Computed volume per atom, band gap and density of crystals that contain magnesium

Below you will find volume per atom, band gap and density of 12 crystals that contain magnesium. The numbers come from HISS calculations run in the unnamed plane-wave code. Keep in mind that the mean atomic mass is taken from the formula rather than calculated.

| crystal | volume per atom (Å³) | band gap (eV) | mean atomic mass (u) | density (g/cm³) |
|---|---|---|---|---|
| MgSiO3 (Cmcm) | 8.0 | 8.6 | 20 | 4.18 |
| MgGaInO4 (R3m) | 11.4 | 4.9 | 39 | 5.68 |
| Mg2ZnNiO4 (Pm) | 11.7 | 3.4 | 30 | 4.21 |
| MgZnO2 (P3m1) | 11.7 | 4.5 | 30 | 4.32 |
| MgNi2Te3 (P6_322) | 20.4 | 0.0 | 87 | 7.10 |
| MgZnS2 (P3m1) | 21.0 | 4.2 | 38 | 3.03 |
| Mg2Sc6N (Fm-3m) | 21.2 | 0.0 | 37 | 2.89 |
| Mg4TeSe3 (Pm-3m) | 21.9 | 2.4 | 58 | 4.38 |
| MgTe (NiAs type) | 26.1 | 1.8 | 76 | 4.84 |
| BaMgIn3 (I-4m2) | 29.3 | 0.0 | 101 | 5.73 |
| MgAg2SnTe3S (Cc) | 30.8 | 1.2 | 97 | 5.22 |
| MgHg4Te5 (I-4m2) | 34.4 | 0.8 | 146 | 7.07 |

In most cases a higher mean atomic mass goes along with a larger volume per atom. Compare MgGaInO4 with Mg2Sc6N: MgGaInO4 has the higher mean atomic mass, 39 u against 37 u, and still its volume per atom is smaller, 11.4 Å³ against 21.2 Å³. For volume per atom, the mean is 10.7 Å³ across the 4 crystals that contain oxygen and 25.6 Å³ across the others. MgHg4Te5 comes out on top for volume per atom with 34.4 Å³, while MgSiO3 sits at the bottom with 8.0 Å³.

Calculations like these do not tell us whether every one of these crystals can actually be made, and some exist only on paper.